I have now computed density and volume per atom for 13 crystals that contain niobium with WC, running GPAW, and the results are collected in the following table. Unlike the other columns, the mean atomic mass needs no calculation beyond the formula.

```
crystal	density (g/cm³)	volume per atom (Å³)	mean atomic mass (u)
NbAs (wurtzite)	7.01	19.89	84
TaNb (R-3m)	12.54	18.13	137
Nb4W5 (P-3m1)	14.48	16.45	143
Li2NbF6 (P-31m)	3.71	10.97	25
TaNbC2 (P-6)	10.34	11.96	74
TiNb (CsCl type)	6.96	16.79	70
Nb3Ag (Fm-3m)	9.21	17.43	97
NaNbO3 (R3c)	4.56	11.93	33
HfTi4NbC6 (P3m1)	7.02	10.54	45
NbVN2 (Pmm2)	7.43	9.60	43
TiNb (Pmmn)	6.78	17.24	70
NbAg3 (Fm-3m)	10.24	16.89	104
NbAl5 (P6_322)	3.92	16.10	38
```

Broadly, a crystal with a higher mean atomic mass also has a higher density in these results. The trend does not hold for TiNb (CsCl type) and NbVN2. Although the mean atomic mass of TiNb (CsCl type) is higher (70 u compared with 43 u), its density of 6.96 g/cm³ is lower than the 7.43 g/cm³ of NbVN2. TiNb (CsCl type) is less dense than NbVN2 even though its atoms are heavier. The reason is that they take up more room: the volume per atom is 16.79 Å³ against 9.60 Å³. Since density is the mean atomic mass divided by the volume per atom, this accounts for the difference. The density ranges from 3.71 g/cm³ for Li2NbF6 to 14.48 g/cm³ for Nb4W5.